The density of states near the Fermi level and change in volume per atom of 6 silver-doped crystals were calculated with HISS, using the unnamed plane-wave code, and are collected in the table.

```
crystal,crystal structure,defect,DOS within 0.4 eV of the Fermi level (states/eV per atom),change in volume (%)
TiAlCu2,Heusler,"Ag-doped, cell of 32 atoms",0.3,1.5
TiSi,Pnma,"Ag-doped, cell of 32 atoms",0.3,1.2
NiSi2,fluorite,"Ag-doped, cell of 24 atoms",0.1,0.9
Ir3Mo,P6_3/mmc,"Ag-doped, cell of 24 atoms",0.4,0.9
Mo,bcc,"Ag-doped, cell of 32 atoms",0.4,0.2
Bi,R-3m,"Ag-doped, cell of 32 atoms",0.2,-1.7
```

The change in volume per atom of Ag-doped TiAlCu2, 1.5 %, is the largest change in volume per atom in the set. At the other end lies Ag-doped Bi, with -1.7 %. In this set, density of states near the Fermi level and change in volume per atom do not appear to be related in any clear way.